Runs with r2SCAN in the unnamed code give the bulk modulus, band gap, volume per atom and shear modulus of 9 crystals of space group R32 shown below.

| crystal | bulk modulus (GPa) | band gap (eV) | volume per atom (Å³) | shear modulus (GPa) |
|---|---|---|---|---|
| Zr3Te2S | 109.31 | 0.0 | 22.24 | 63 |
| Zr3TeS2 | 121.65 | 0.0 | 20.18 | 71 |
| Ta3Al2W3 | 220.20 | 0.0 | 16.30 | 93 |
| CrBiO3 | 158.02 | 1.0 | 12.85 | 45 |
| ZnSnO3 | 179.45 | 1.9 | 11.37 | 61 |
| Ta2NbN3 | 350.66 | 0.0 | 10.80 | 250 |
| Ta2WN3 | 372.84 | 0.0 | 10.56 | 217 |
| TaW2N3 | 385.50 | 0.0 | 10.37 | 199 |
| TaV2N3 | 350.51 | 0.0 | 9.33 | 254 |

Of all entries, Zr3Te2S has the largest volume per atom, 22.24 Å³, and TaV2N3 the smallest, 9.33 Å³. As a rule, where the bulk modulus is higher, the volume per atom is smaller. Not every pair follows the rule. The bulk modulus of Ta2WN3 is higher than that of TaV2N3, 372.84 GPa against 350.51 GPa, yet its volume per atom, 10.56 Å³, is larger than that of TaV2N3, 9.33 Å³. The mean volume per atom is 10.27 Å³ for the 4 crystals that contain nitrogen and 16.59 Å³ for all others.